Below are 14 point defects in crystals that contain sulfur with their defect formation energy, outward shift of the neighbours and maximum shift of a host atom. I computed every value in SevenNet 0.13.0 at the SevenNet-l3i5 level.

| crystal | crystal structure | defect | defect formation energy (eV) | mean outward shift of neighbours (Å) | max. shift of a host atom (Å) |
|---|---|---|---|---|---|
| TaS2 | – | S-on-Ta antisite, sheet, cell of 36 atoms | 6.19 | 0.232 | 0.276 |
| MgZnCd2S4 | Pm | Cd-on-Zn antisite, cell of 32 atoms | 0.23 | 0.168 | 0.177 |
| Sc4SeS5 | – | S vacancy (site 3 of 5), sheet, cell of 29 atoms | 1.54 | 0.090 | 2.280 |
| Cr2CuS4 | spinel | Cr vacancy, cell of 27 atoms | 3.76 | 0.084 | 0.124 |
| Zn3Be2SeS4 | R3m | Se-on-S antisite (site 2 of 4), cell of 40 atoms | 0.52 | 0.081 | 0.103 |
| MgCd5S6 | P3m1 | Cd-on-Mg antisite, cell of 48 atoms | 1.52 | 0.078 | 0.103 |
| Ge2Sn2Se3S | R3m | Sn-on-S antisite, cell of 32 atoms | 1.51 | 0.036 | 0.093 |
| VS2 | – | S-on-V antisite, sheet, cell of 36 atoms | 6.42 | -0.020 | 0.191 |
| LaMo6S8 | R-3 | Mo vacancy, cell of 29 atoms | 2.06 | -0.025 | 0.105 |
| Pb2SeS | P4/nmm | S-on-Se antisite, cell of 32 atoms | 0.05 | -0.046 | 0.049 |
| Mo3Te2S4 | – | Mo vacancy (next to 3 S and 3 Te), sheet, cell of 26 atoms | 2.90 | -0.075 | 0.222 |
| CdHgSeS | R3m | S-on-Se antisite, cell of 28 atoms | 0.00 | -0.087 | 0.090 |
| Na2ZnS2 | Ibam | S vacancy, cell of 29 atoms | 2.92 | -0.286 | 0.549 |
| ZnS | P6_3mc | S vacancy (site 3 of 3), cell of 35 atoms | 2.48 | -0.306 | 0.880 |

I could not find a clear link between the outward shift of the neighbours and the defect formation energy in these data. The outward shift of the neighbours ranges from -0.306 Å for the S vacancy in ZnS up to 0.232 Å for the S-on-Ta antisite in TaS2.